What follows is a table of 14 crystals of space group Imm2 that contain boron. For each, the mean nearest-neighbour distance and maximum zone-centre phonon frequency without LO shift come from calculations with MACE-MPA-0, carried out in MACE.

| crystal | mean nearest-neighbour distance (Å) | max. phonon at Γ, no LO shift (cm⁻¹) |
|---|---|---|
| GaIn2B2Sb5 | 2.4671 | 445.13 |
| Al3B2Sb4As | 2.4281 | 411.11 |
| AlB2Sb3 | 2.3631 | 438.28 |
| In2BAsP2 | 2.2169 | 500.12 |
| AlGaBP3 | 2.2105 | 487.75 |
| InB2P3 | 2.0943 | 485.96 |
| B3SbAsP | 2.0722 | 529.10 |
| In2WB2 | 2.0634 | 587.32 |
| Ga2WB2 | 2.0200 | 684.41 |
| Al2WB2 | 2.0170 | 706.92 |
| Al2MoB2 | 2.0019 | 743.27 |
| Fe3CoB4 | 1.9476 | 771.61 |
| YScBN3 | 1.9317 | 692.01 |
| B3PN2 | 1.6833 | 686.29 |

On the whole, the maximum zone-centre phonon frequency without LO shift and the mean nearest-neighbour distance move in opposite directions: where the maximum zone-centre phonon frequency without LO shift is higher, the mean nearest-neighbour distance is usually smaller. Compare Al2MoB2 and B3PN2: the maximum zone-centre phonon frequency without LO shift is higher for Al2MoB2 (743.27 cm⁻¹, against 686.29 cm⁻¹), while the mean nearest-neighbour distance is larger (2.0019 Å, against 1.6833 Å). Of all the crystals in the table, GaIn2B2Sb5 has the largest mean nearest-neighbour distance, at 2.4671 Å, and B3PN2 has the smallest, at 1.6833 Å.